Using the unnamed code with r2SCAN, we computed the gap between filled and empty levels, substitution energy, change in volume per atom and distance to the site's neighbours of 11 point defects in crystals that contain zirconium. The table gives the values.

| crystal | crystal structure | defect | gap between filled and empty levels (eV) | substitution energy (eV) | change in volume (%) | mean distance to neighbours (Å) |
|---|---|---|---|---|---|---|
| LiZrAlPd | F-43m | Be-doped, cell of 32 atoms | 0.000 | 0.74 | −0.3 | 2.686 |
| ZrTiO4 | Pmc2_1 | P-doped, cell of 24 atoms | 1.207 | 6.44 | −1.8 | 2.694 |
| ZrSeF2 | P4/mmm | Nb-doped, cell of 32 atoms | 0.349 | 3.10 | −0.5 | 2.098 |
| ZrSe2 | P2_1/c | As-doped, cell of 24 atoms | 0.000 | 1.94 | 0.0 | 2.779 |
| ZrSiC2 | P6_3mc | La-doped, cell of 32 atoms | 0.000 | 3.00 | 2.1 | 2.356 |
| ZrSiO4 | I4_1/amd | Ge-doped, cell of 36 atoms | 5.204 | 3.98 | 1.3 | 1.727 |
| ZrTi2Pb3O9 | Cmm2 | Sb-doped, cell of 30 atoms | 0.247 | 7.05 | 3.0 | 1.943 |
| ScZrAgSe4 | Imma | N-doped, cell of 56 atoms | 0.000 | 1.54 | −2.0 | 2.138 |
| ZrO2 | P2_1/c | Mn-doped, cell of 24 atoms | 2.287 | 6.24 | −2.1 | 2.099 |
| Ba3ZrHf2O9 | P4/mmm | Fe-doped, cell of 30 atoms | 0.000 | 7.84 | −2.6 | 1.998 |
| Ba4Zr3O10 | I4/mmm | P-doped, cell of 34 atoms | 0.000 | 5.93 | 4.0 | 2.682 |

P-doped Ba4Zr3O10 came out with the largest change in volume per atom, 4.0 %, while Fe-doped Ba3ZrHf2O9 had the smallest change in volume per atom, −2.6 %. In this table, the substitution energy and the change in volume per atom showed no clear relation to each other.

We considered neutral defects only, with energies given for exchange of atoms with the pure elements.